# Table: mean nearest-neighbour distances of crystals that contain magnesium

Runs in UPET with PET-OMat-S+D3(BJ) gave the mean nearest-neighbour distances of the 9 crystals that contain magnesium listed in the table. Mean atomic mass was not a result of the runs. It was worked out from each formula.

<table>
<tr><th>crystal</th><th>structure</th><th>mean atomic mass (u)</th><th>mean nearest-neighbour distance (Å)</th></tr>
<tr><td>MgF2</td><td>Imma</td><td>20.8</td><td>1.92</td></tr>
<tr><td>CaMgF4</td><td>Cmc2_1</td><td>23.4</td><td>2.03</td></tr>
<tr><td>MgB2Cl8</td><td>P-3m1</td><td>30.0</td><td>1.91</td></tr>
<tr><td>MgZrTiO5</td><td>Cmc2_1</td><td>30.4</td><td>1.95</td></tr>
<tr><td>Mg2SiSnN4</td><td>Aem2</td><td>31.4</td><td>1.86</td></tr>
<tr><td>MgCl2</td><td>Pmma</td><td>31.7</td><td>2.45</td></tr>
<tr><td>NaMgAs</td><td>P4/nmm</td><td>40.7</td><td>2.75</td></tr>
<tr><td>Mg4Se3S</td><td>P-43m</td><td>45.8</td><td>2.50</td></tr>
<tr><td>MgHgSe2</td><td>P-4m2</td><td>95.7</td><td>2.59</td></tr>
</table>

The mean nearest-neighbour distance ranged from 1.86 Å for Mg2SiSnN4 up to 2.75 Å for NaMgAs. In most cases, a crystal with a higher mean atomic mass also showed a larger mean nearest-neighbour distance.

Against this tendency, the mean nearest-neighbour distance of Mg2SiSnN4 (1.86 Å) was smaller than that of CaMgF4 (2.03 Å), even though Mg2SiSnN4 had the higher mean atomic mass (31.4 u against 23.4 u). The mean atomic mass of Mg2SiSnN4 (31.4 u) was close to that of MgCl2 (31.7 u). Their mean nearest-neighbour distance still differed clearly, at 1.86 Å against 2.45 Å.